# The mean nearest-neighbour distance, ionisation energy, minimum direct gap and surface energy of films with (001) faces

The table below lists the mean nearest-neighbour distance, ionisation energy, minimum direct gap and surface energy of 12 films with (001) faces, which I calculated with PBEsol in Quantum ESPRESSO.

| crystal | crystal structure | film | mean nearest-neighbour distance (Å) | ionisation energy (eV) | minimum direct gap (eV) | surface energy (J/m²) |
|---|---|---|---|---|---|---|
| Cs2Se(001) | Pnma | 21.4 Å | 3.4737 | 2.914 | 1.769 | 0.18 |
| KSbO2(001) | C2/c | 9.2 Å | 2.1398 | 4.458 | 1.981 | 0.34 |
| HfTiO4(001) | C2/m | 14.5 Å | 1.9312 | 6.892 | 3.268 | 0.94 |
| Sc2GaN3(001) | I4/mmm | 13.2 Å | 2.1169 | 3.514 | 0.196 | 1.08 |
| MgS(001) | rock salt | 10.4 Å | 2.5501 | 5.584 | 3.262 | 0.49 |
| ZrS2(001) | P2_1/c | 9.3 Å | 2.4493 | 5.372 | 1.198 | 0.92 |
| NaF(001) | rock salt | 11.6 Å | 2.3169 | 6.814 | 5.729 | 0.29 |
| CdS2(001) | Pa-3 | 6.3 Å | 2.2625 | 5.124 | 1.564 | 0.27 |
| NaLiV2O6(001) | C2/c | 8.0 Å | 1.7892 | 7.451 | 3.089 | 0.36 |
| PbTe(001) | rock salt | 16.1 Å | 3.1088 | 4.578 | 0.742 | 0.25 |
| NaBr(001) | rock salt | 8.9 Å | 2.9340 | 6.374 | 4.241 | 0.15 |
| ZrO2(001) | I4_1/amd | 8.0 Å | 2.0662 | 5.997 | 3.396 | 1.22 |

If we sort the table by ionisation energy, Cs2Se(001) comes at one end with 2.914 eV and NaLiV2O6(001) at the other with 7.451 eV. Where the minimum direct gap is larger, the ionisation energy is mostly higher as well. I would point to Cs2Se(001) and PbTe(001) as a case that goes against this. Although Cs2Se(001) has the larger minimum direct gap (1.769 eV, compared with 0.742 eV), its ionisation energy (2.914 eV) is lower than that of PbTe(001) (4.578 eV). Another exception I want to point out is KSbO2(001) against ZrS2(001): KSbO2(001) has the larger minimum direct gap (1.981 eV versus 1.198 eV), but its ionisation energy of 4.458 eV is lower than the 5.372 eV of ZrS2(001). Of the crystals in the table, 3 contain sodium. Their mean ionisation energy is 6.880 eV, against 4.937 eV for the remaining ones.